Density and band gap of crystals of space group Pmm2 that contain phosphorus

Calculations with r2SCAN in VASP 6.6.1 gave the density and band gap listed here for 13 crystals of space group Pmm2 that contain phosphorus.

| crystal | density (g/cm³) | band gap (eV) |
|---|---|---|
| AlGa3Bi3P | 6.5 | 0.00 |
| AlGaIn2SbP3 | 4.5 | 0.64 |
| ZnSnSbP | 5.2 | 0.00 |
| BaPbPI | 4.4 | 0.24 |
| In3Sb2P | 5.4 | 0.00 |
| AlIn3SbP3 | 4.6 | 0.72 |
| In4Sb3P | 5.4 | 0.00 |
| Na2PC2N | 1.6 | 2.59 |
| AlGaIn2As3P | 4.9 | 0.93 |
| Al2InP3 | 3.3 | 1.79 |
| TaNb3P4 | 7.6 | 0.00 |
| In3SbP2 | 5.1 | 0.15 |
| Nb4AsP3 | 6.9 | 0.00 |

The density and the band gap tend to move in opposite directions: a higher density usually goes with a smaller band gap. The tendency does not hold for AlGaIn2As3P and BaPbPI. Although the density of AlGaIn2As3P, 4.9 g/cm³, is higher than that of BaPbPI, 4.4 g/cm³, its band gap of 0.93 eV is larger than the 0.24 eV of BaPbPI.